## Shear modulus, volume per atom and bulk modulus computed for a set of crystals that contain lanthanum

The table lists shear modulus, volume per atom and bulk modulus for 12 crystals that contain lanthanum, calculated with PET-OMat-S in UPET 0.3.1.

\begin{tabular}{lrrrr}
\hline
crystal & structure & shear modulus (GPa) & volume per atom (Å³) & bulk modulus (GPa) \\
\hline
La4SeS3 & Pm-3m & 30 & 26.16 & 78.5 \\
La2ZnAg & P4/mmm & 21 & 27.30 & 45.3 \\
LaScCrGa6 & F-43m & 14 & 19.01 & 79.7 \\
LaYRe4Si2C2 & Amm2 & 68 & 16.14 & 198.0 \\
La2Al3Ga3Pd4 & P6/mmm & 48 & 18.79 & 101.1 \\
LaCuPt4 & Cmmm & 59 & 18.33 & 154.5 \\
LaSmNi2Rh2 & Imm2 & 39 & 17.42 & 117.3 \\
LaCeFe2Ge2 & P4mm & 24 & 20.15 & 62.3 \\
LaGa5Fe & P4/mmm & 50 & 19.09 & 73.1 \\
La2Zn3NiPd3Ge3 & P3m1 & 36 & 18.38 & 91.2 \\
LaAlO3 & R-3c & 115 & 11.14 & 180.6 \\
La2SnPbS6 & P2\_1/c & 18 & 25.77 & 51.9 \\
\hline
\end{tabular}

In shear modulus, the table spans from LaScCrGa6, at 14 GPa, up to LaAlO3, at 115 GPa. In most pairs of crystals, the one with the higher bulk modulus also has the higher shear modulus. A departure from this pattern is seen for LaScCrGa6 and LaCeFe2Ge2. Their bulk moduli are 79.7 GPa and 62.3 GPa, so LaScCrGa6 has the higher bulk modulus, but the shear moduli are 14 GPa and 24 GPa, so the shear modulus of LaScCrGa6 is lower.

It should be kept in mind that these calculations say nothing about whether each crystal can actually be made. Some of them are known only on paper.